Calculated maximum zone-centre phonon frequency without LO shift, mean nearest-neighbour distance and minimum optical phonon frequency of crystals of space group Imm2

Here we report calculated maximum zone-centre phonon frequency without LO shift, mean nearest-neighbour distance and minimum optical phonon frequency for 9 crystals of space group Imm2. All values come from CHGNet 0.3.0 calculations run in the chgnet package.

```
crystal   max. phonon at Γ, no LO shift (cm⁻¹)  mean nearest-neighbour distance (Å)  min. optical phonon at Γ (cm⁻¹)
Mg3Te2Se                                   238                               2.6749                               40
In2Se3                                     157                               2.6057                               23
In2S3                                      262                               2.4673                               25
Si5Ge                                      388                               2.3760                              101
BaSrCdO3                                   480                               2.3293                             -113
BaSrMgO3                                   529                               2.2574                             -112
BaSrZnO3                                   426                               2.2482                              -35
K4ZrCO6                                   1367                               1.9780                               52
K4HfCO6                                   1353                               1.9662                               49
```

On the whole, the maximum zone-centre phonon frequency without LO shift falls as the mean nearest-neighbour distance rises. Compare Mg3Te2Se and In2Se3. Mg3Te2Se has the larger mean nearest-neighbour distance, 2.6749 Å against 2.6057 Å, yet the maximum zone-centre phonon frequency without LO shift of Mg3Te2Se, at 238 cm⁻¹, is higher than the 157 cm⁻¹ of In2Se3. Mg3Te2Se has the largest mean nearest-neighbour distance in the table, at 2.6749 Å, and K4HfCO6 has the smallest mean nearest-neighbour distance, at 1.9662 Å. We list imaginary phonon frequencies as negative numbers in the table. Any negative entry therefore shows that the structure is unstable in this form. It should be kept in mind that calculations like these do not show whether each of these crystals can be made, and some have so far existed only on paper.